Crystals of space group Amm2: band gap on the k-point mesh and net spin moment per atom

Using r2SCAN in VASP, the band gap on the k-point mesh and net spin moment per atom were calculated for 10 crystals of space group Amm2, and the results are tabulated below. Structures come from an earlier relaxation with PBE+U. Zero stands for any gap under 0.1 eV. Mean atomic masses are given for reference and follow from the formulae. These results say nothing about whether every crystal listed can be made, and some of them exist only on paper.

| crystal | gap on the k-point mesh (eV) | mean atomic mass (u) | net moment per atom (μB) |
|---|---|---|---|
| K3Li2VF9 | 0.00 | 24 | 0.1 |
| NaV6O15F | 0.43 | 26 | 0.0 |
| V5CrO9F3 | 0.41 | 28 | 0.6 |
| V4Cr2O9F3 | 0.00 | 28 | 0.6 |
| V9FeO15F5 | 0.00 | 28 | 0.6 |
| BaNb5VO16 | 0.89 | 40 | 0.0 |
| Rb4VCoO6 | 1.46 | 46 | 0.0 |
| CsCo4Ag3F12 | 1.52 | 46 | 0.0 |
| CoRh3O6 | 0.00 | 46 | 0.3 |
| Ba3LaMn2O8 | 0.00 | 56 | 0.5 |

Splitting the table, the 3 crystals that contain cobalt give a mean band gap on the k-point mesh of 0.99 eV, and the rest give 0.25 eV. Where the band gap on the k-point mesh is larger, the net spin moment per atom is mostly smaller. V5CrO9F3 and K3Li2VF9 run against this: V5CrO9F3 has the larger band gap on the k-point mesh (0.41 eV against 0.00 eV), yet its net spin moment per atom is larger, 0.6 μB against 0.1 μB.